# The net spin moment per atom, degree of spin polarisation near the Fermi level and density of states near the Fermi level of crystals of three elements

The table below gives the net spin moment per atom, degree of spin polarisation near the Fermi level and density of states near the Fermi level of 16 crystals of three elements, calculated with rev-vdW-DF2 in VASP 6.6.1. The mean atomic mass requires no calculation, being determined by the formula.

```
crystal                    net moment per atom (μB)  mean atomic mass (u)  degree of spin polarisation (%)  DOS within 0.2 eV of the Fermi level (states/eV per atom)
MnGa2S4 (R3m)                                  0.61                    46                             5.06                                                       0.31
VFe2Se4 (C2/m)                                 0.88                    68                            11.55                                                       0.76
NbCrSe4 (P2/m)                                 0.40                    77                            13.33                                                       0.46
CoRu2Sn (Heusler)                              0.60                    95                            17.52                                                       1.68
MnPtSn (P4_2/mmc)                              1.40                   123                            21.55                                                       0.52
VSi3C4 (P3m1)                                  0.06                    23                            24.09                                                       0.29
NbReTe4 (P3m1)                                 0.14                   132                            29.85                                                       0.74
Ga2FeS4 (P-3m1)                                0.54                    46                            47.75                                                       0.61
CrAsCl (P3m1)                                  1.05                    54                            66.12                                                       1.28
LaFeO3 (cubic perovskite)                      0.53                    49                            67.66                                                       0.54
NiSiF6 (P4/mmm)                                0.15                    25                            69.43                                                       0.32
Co3Ni2Pd (P-3m1)                               1.08                    67                            70.27                                                       1.19
V2TeSe2 (R3m)                                  0.77                    77                            81.93                                                       1.23
CrPI (R3m)                                     0.67                    70                            97.63                                                       0.62
MnFeCl4 (C2/m)                                 1.50                    42                            99.99                                                       0.67
CdMoCl6 (R-3m)                                 0.25                    53                           100.00                                                       0.68
```

The highest degree of spin polarisation near the Fermi level in the table belongs to CdMoCl6, at 100.00 %, and the lowest to MnGa2S4, at 5.06 %. No clear pattern links the density of states near the Fermi level to the degree of spin polarisation near the Fermi level in these data.

With densities of states near the Fermi level of 0.61 states/eV per atom and 0.62 states/eV per atom, Ga2FeS4 and CrPI are hardly distinguishable by density of states near the Fermi level, yet the degree of spin polarisation near the Fermi level is 47.75 % for the one and 97.63 % for the other. Taking the 3 crystals that contain chlorine separately gives a mean degree of spin polarisation near the Fermi level of 88.70 %, while the remaining crystals average 42.89 %.